# On the band gap and volume per atom of crystals that contain tellurium

For 14 crystals that contain tellurium, the band gap and volume per atom were calculated in VASP with rSCAN, and the table collects the results. The mean atomic mass needed no calculation beyond the formula.

```
crystal    structure  mean atomic mass (u)  band gap (eV)  volume per atom (Å³)
Be2TeSe        P-4m2                  56.1            2.2                19.826
Zn2TeS         P-4m2                  72.6            1.4                23.816
PdPtTe4        P-3m1                 135.3            0.0                25.517
ZnTe          P6_422                  96.5            0.9                25.946
LaBiTe2F2       P3m1                 106.8            1.2                27.468
TiPdTe4        P-3m1                 110.8            0.0                27.620
Sn3TeSe2       P-3m1                 106.9            0.0                28.782
ZnHgTeSe         R3m                 118.1            0.0                29.009
ZrPdTe4        P-3m1                 118.0            0.0                29.135
HfPdTe4        P-3m1                 132.6            0.0                29.639
HfTe2           Pa-3                 144.6            0.0                29.773
GeSb2Te4       I-4m2                 118.1            0.0                31.934
CdHgTeSe         R3m                 129.9            0.0                32.288
HgTe          P6_3mc                 164.1            0.0                35.773
```

Where the volume per atom was larger, the mean atomic mass was usually higher too. This did not hold for ZrPdTe4 and PdPtTe4. ZrPdTe4 had a larger volume per atom (29.135 Å³, against 25.517 Å³ for PdPtTe4), and yet its mean atomic mass was lower: 118.0 u against 135.3 u.

At the top of the range in volume per atom stood HgTe with 35.773 Å³, and at the bottom Be2TeSe with 19.826 Å³. Across the table, the 3 crystals that contain mercury had a mean volume per atom of 32.357 Å³, and the others one of 27.223 Å³. The series TiPdTe4 27.620 Å³, ZrPdTe4 29.135 Å³, HfPdTe4 29.639 Å³ differed in one element only, taken down a group, and the volume per atom rose throughout.